For 15 crystals that contain zirconium, the longitudinal speed of sound and Poisson's ratio were calculated with SevenNet-0 using SevenNet, and the results are gathered in the following table. Unlike the other columns, the mean atomic mass is not calculated but simply follows from the formula of each crystal.

| crystal | structure | longitudinal speed of sound (km/s) | mean atomic mass (u) | Poisson's ratio |
|---|---|---|---|---|
| ZrTiC2 | P4/mmm | 8.99 | 40.78 | 0.239 |
| ZrO2 | fluorite | 7.64 | 41.07 | 0.319 |
| ZrVN2 | P4/mmm | 7.85 | 42.55 | 0.392 |
| Zr2N2O | I4/mmm | 6.40 | 45.29 | 0.403 |
| ZrHfGe2O6 | R3m | 5.00 | 51.10 | 0.327 |
| ZrHfTi2N4 | P4mm | 7.55 | 52.68 | 0.326 |
| Ba2ZrRuO6 | Fm-3m | 6.19 | 56.29 | 0.307 |
| Ba3ZrSn2O9 | Cmmm | 6.22 | 58.98 | 0.255 |
| ZrHfTiN3 | I4mm | 7.01 | 59.93 | 0.329 |
| ZrHfTa2O8 | Pm | 4.56 | 63.30 | 0.302 |
| Zr3HfN4 | C2/m | 6.75 | 63.52 | 0.335 |
| Ba2ZrHfSO5 | Imma | 6.04 | 65.64 | 0.278 |
| Zr2Hf2NbN5 | C2/m | 6.51 | 70.24 | 0.352 |
| Zr2Hf2NbN5 | R3m | 6.36 | 70.24 | 0.354 |
| ZrHfCO | P4/mmm | 6.40 | 74.43 | 0.324 |

The longitudinal speed of sound offers little guidance as to the Poisson's ratio here, since the two show no clear connection across the table. Of all the crystals listed, Zr2N2O shows the highest Poisson's ratio (0.403), while the lowest Poisson's ratio belongs to ZrTiC2 (0.239).